## Table of distance to the site's neighbours and maximum gap near the Fermi level for point defects in crystals that contain sulfur

The following table contains calculated values: the distance to the site's neighbours and maximum gap near the Fermi level of 16 point defects in crystals that contain sulfur, obtained with PBEsol in GPAW.

| crystal | crystal structure | defect | mean distance to neighbours (Å) | max. gap near the Fermi level (eV) |
|---|---|---|---|---|
| MoS2 | – | 25% Re, sheet | 2.38 | 1.722 |
| AlGaTeS2 | Imm2 | I-doped, cell of 30 atoms | 2.66 | 1.472 |
| MoSeS | – | 25% As, sheet | 2.58 | 1.469 |
| GeS2 | – | 25% Ga, sheet | 2.29 | 1.437 |
| MgCdSeS | R3m | 25% Br | 2.82 | 1.403 |
| BaZrS3 | Pnma | 8.33% Cl | 2.64 | 1.041 |
| LiGaSeS | Pmn2_1 | Pb-doped, cell of 32 atoms | 2.79 | 0.805 |
| ZnS | P6_3mc | 16.7% Cl | 2.62 | 0.800 |
| ZrHf2S6 | – | P-doped, sheet, cell of 27 atoms | 2.55 | 0.787 |
| Bi2S3 | – | 16.7% P, sheet | 2.70 | 0.734 |
| KCrS2 | R-3m | Sr-doped, cell of 28 atoms | 2.98 | 0.702 |
| AlInS3 | R3c | Pb-doped, cell of 30 atoms | 2.76 | 0.669 |
| GeS | – | 12.5% Sb, sheet | 2.57 | 0.554 |
| Cs2S3 | Cmc2_1 | 16.7% As | 2.19 | 0.523 |
| Cd3SeS2 | P3m1 | 16.7% As | 2.57 | 0.341 |
| InS | – | 25% Ge, sheet | 2.44 | 0.252 |

No clear connection between the maximum gap near the Fermi level and the distance to the site's neighbours can be seen among these crystals. The maximum gap near the Fermi level ranges from 0.252 eV for InS with 25% Ge to 1.722 eV for MoS2 with 25% Re.